This entry lists 16 crystals of space group P-3m1 together with their bulk modulus, elastic constant C11 and c-axis Drude plasma energy, which I obtained from r2SCAN calculations in the unnamed plane-wave code.

| crystal | bulk modulus (GPa) | C11 (GPa) | c-axis Drude plasma energy (eV) |
|---|---|---|---|
| LaMg2Ge2 | 57.5 | 95 | 4.14 |
| LaCd2Ge2 | 63.2 | 107 | 4.67 |
| LaSi2Ge2 | 72.2 | 97 | 4.95 |
| CuAgSn2 | 75.2 | 113 | 6.23 |
| AgPdSn2 | 84.7 | 104 | 5.80 |
| CuAuSn2 | 89.6 | 121 | 7.05 |
| CuPdSn2 | 102.5 | 131 | 6.34 |
| AlCu2Ru | 179.0 | 288 | 4.76 |
| Nb2Mo | 200.8 | 282 | 8.20 |
| Hf2TiC3 | 247.1 | 498 | 3.77 |
| HfTi2C3 | 252.7 | 502 | 3.85 |
| HfTi2CN2 | 254.1 | 491 | 4.28 |
| Hf2TiC2N | 256.1 | 524 | 3.70 |
| ZrHf2CN2 | 263.6 | 503 | 7.12 |
| Zr2HfN3 | 267.5 | 475 | 7.99 |
| TaVC2 | 295.3 | 523 | 5.18 |

I see no clear relation between the c-axis Drude plasma energy and the elastic constant C11 in this table. I get a mean c-axis Drude plasma energy of 3.90 eV for the 4 crystals that contain titanium and 6.04 eV for the remaining ones.